The table lists the maximum atomic spin moment, gap between filled and empty levels, substitution energy and distance to the site's neighbours of 9 point defects in crystals that contain chlorine, calculated with PBEsol in the unnamed plane-wave code.

```
crystal    crystal structure                             defect  max. spin moment of an atom (μB)  gap between filled and empty levels (eV)  substitution energy (eV)  mean distance to neighbours (Å)
KClO3                 P2_1/m         Te-doped, cell of 40 atoms                              0.22                                       0.6                    -0.883                           1.8428
LiCl               rock salt         Zn-doped, cell of 54 atoms                              0.37                                       0.3                     3.942                           2.6687
Rb3Cr2Cl9           P6_3/mmc         Re-doped, cell of 28 atoms                              2.55                                       0.3                     3.015                           2.3710
Li6BrClO2             P4/mmm         Ni-doped, cell of 30 atoms                              0.71                                       0.2                     3.292                           1.9400
Cu2WP2Cl2                  –  Nb-doped, sheet, cell of 28 atoms                              0.15                                       0.2                    -1.110                           2.3323
ZrTiP2Cl2                  –  Ga-doped, sheet, cell of 36 atoms                              0.10                                       0.1                     2.224                           2.9721
K3I2Cl                 P-3m1          S-doped, cell of 24 atoms                              0.74                                       0.0                     2.776                           3.3110
Cs6Cl4O                 R-3c          S-doped, cell of 44 atoms                              0.22                                       0.0                     2.791                           3.5109
Sr2CrClO4               Pbcm         Se-doped, cell of 32 atoms                              0.57                                       0.0                     2.265                           3.4826
```

The distance to the site's neighbours is largest for S-doped Cs6Cl4O, with 3.5109 Å, and smallest for Te-doped KClO3, with 1.8428 Å. On the whole, the distance to the site's neighbours is smaller where the gap between filled and empty levels is larger, although the tendency is not strict. The tendency does not hold for Zn-doped LiCl compared with Ni-doped Li6BrClO2. With gap between filled and empty levels values of 0.3 eV and 0.2 eV, their distances to the site's neighbours are 2.6687 Å and 1.9400 Å, so the distance to the site's neighbours of Zn-doped LiCl is larger.

The energies listed are for neutral defects, with the pure elements as the source and sink of atoms.